### Computed values of bulk modulus, elastic constant C13 and elastic constant C33 for crystals of space group P3m1

The table below lists the bulk modulus, elastic constant C13 and elastic constant C33 of 10 crystals of space group P3m1, all calculated with r2SCAN in the unnamed code.

```
crystal      bulk modulus (GPa)  C13 (GPa)  C33 (GPa)
GaBSb2                     69.5      27.98      181.3
Sc3GaAs4                   59.8      30.81       92.2
Al3Ga3SbAs5                70.2      32.82      145.9
Al3SbAs2                   67.1      33.54      138.1
Ga3As2P                    77.2      34.27      163.7
BeCd5Se3S3                 58.1      42.51      107.7
MgZrN2                    176.5      73.90      353.1
AlCuPt2                   196.9     126.35      341.5
TiAl2Mo3C2                190.0     130.82      329.2
Ta2NbSiC4                 212.6     150.44      347.0
```

The bulk modulus is highest for Ta2NbSiC4 (212.6 GPa) and lowest for BeCd5Se3S3 (58.1 GPa). As a rule, though not without exceptions, the crystals whose elastic constant C33 is higher also have a higher bulk modulus. Not every pair follows this pattern. Compare MgZrN2 and AlCuPt2: MgZrN2 has the higher elastic constant C33, 353.1 GPa to 341.5 GPa, and still its bulk modulus, 176.5 GPa, is lower than the 196.9 GPa of AlCuPt2. The mean bulk modulus is 68.6 GPa for the 4 crystals that contain arsenic and 150.6 GPa for all other crystals in the table.